**Calculated band gap on the k-point mesh, formation energy and net spin moment per atom of crystals that contain arsenic**

Calculations with PBE+U in VASP 6.6.1 supplied the band gap on the k-point mesh, formation energy and net spin moment per atom shown below for 10 crystals that contain arsenic. A gap below 0.1 eV counts as zero.

| crystal | structure | gap on the k-point mesh (eV) | formation energy (eV/atom) | net moment per atom (μB) |
|---|---|---|---|---|
| Ba2NiAs2O8 | C2/m | 2.70 | -2.307 | 0.2 |
| CaMn2As2O8 | R-3 | 2.48 | -2.115 | 0.0 |
| Cs2MnAs2O7 | Cc | 2.32 | -1.999 | 0.0 |
| Cr3AsO7 | R3m | 0.95 | -1.948 | 0.8 |
| Ni3As4O6F6 | I-43m | 3.31 | -1.939 | 0.1 |
| Rb2FeAs2O7 | Cc | 2.50 | -1.897 | 0.0 |
| Ni2HgAs2O8 | Fddd | 1.22 | -1.336 | 0.0 |
| Gd2NiAsP | P6_3/mmc | 0.00 | -1.245 | 2.8 |
| Ca9EuMg5As10 | Cm | 0.90 | -1.071 | 0.3 |
| Eu3TlAs3 | Pnma | 0.00 | -0.884 | 3.0 |

- The formation energy and the band gap on the k-point mesh broadly move in opposite directions: where the former is higher, the latter is usually smaller.
- Compared with CaMn2As2O8, Ni3As4O6F6 has the higher formation energy (-1.939 eV/atom against -2.115 eV/atom) and yet the larger band gap on the k-point mesh (3.31 eV against 2.48 eV).
- Another exception concerns Rb2FeAs2O7 and Cs2MnAs2O7. Of the two, Rb2FeAs2O7 has the higher formation energy, -1.897 eV/atom as opposed to -1.999 eV/atom, whereas its band gap on the k-point mesh is larger: 2.50 eV for Rb2FeAs2O7 and 2.32 eV for Cs2MnAs2O7.
- The formation energies of Cr3AsO7 and Ni3As4O6F6, -1.948 eV/atom and -1.939 eV/atom, are nearly equal, whereas their band gaps on the k-point mesh, 0.95 eV and 3.31 eV, are distinctly apart.
- Averaged over the 7 crystals that contain oxygen, the band gap on the k-point mesh is 2.21 eV. The remaining crystals average 0.30 eV.